### Computed values of band gaps for crystals that contain oxygen

Calculations with HSE06 in the unnamed plane-wave code yield the band gaps of 9 crystals that contain oxygen, which the table collects. Relaxation of the crystal structures had been done with r2SCAN before the present calculations. Only the mean atomic mass comes from the formula. It is not an outcome of the calculations. Calculations of this kind do not show whether all of these crystals can be made, and some of them exist only on paper.

```
crystal     structure  mean atomic mass (u)  band gap (eV)
Ba2ScSnO6       Fm-3m                  53.4          0.000
Li3Al2GaO6         Cm                  20.0          3.202
Sr3InO          Pm-3m                  78.7          0.000
Cu2O            Pn-3m                  47.7          2.030
In2O3            R-3c                  55.5          2.730
Zr3O           P6_322                  72.4          0.000
CaMgC2O6          R-3                  18.4          7.209
SiO2           P3_221                  20.0          7.784
CaCdO2         P4/nmm                  46.1          2.480
```

A higher mean atomic mass is, for the most part, accompanied by a smaller band gap. The tendency does not hold for In2O3 and Cu2O. Although In2O3 has a higher mean atomic mass (55.5 u, compared with 47.7 u), its band gap is larger: 2.730 eV against 2.030 eV.